This table holds calculated band gaps for 9 crystals of space group Cmcm, obtained with optB88-vdW in VASP. Structural relaxation had been done separately, with PBEsol. The mean atomic mass was not a calculated result but followed from the formula.

```
crystal  band gap (eV)  mean atomic mass (u)
NaHg               0.0                   112
BaBiIO2            3.0                   101
BaLuIO2            2.8                    94
CoRu               0.0                    80
BaScIO2            2.9                    68
BaPIO2             1.9                    65
VGaS4              0.4                    41
MnB                0.0                    33
RbBF4              7.5                    29
```

In this set, the band gap did not follow the mean atomic mass in any recognisable pattern.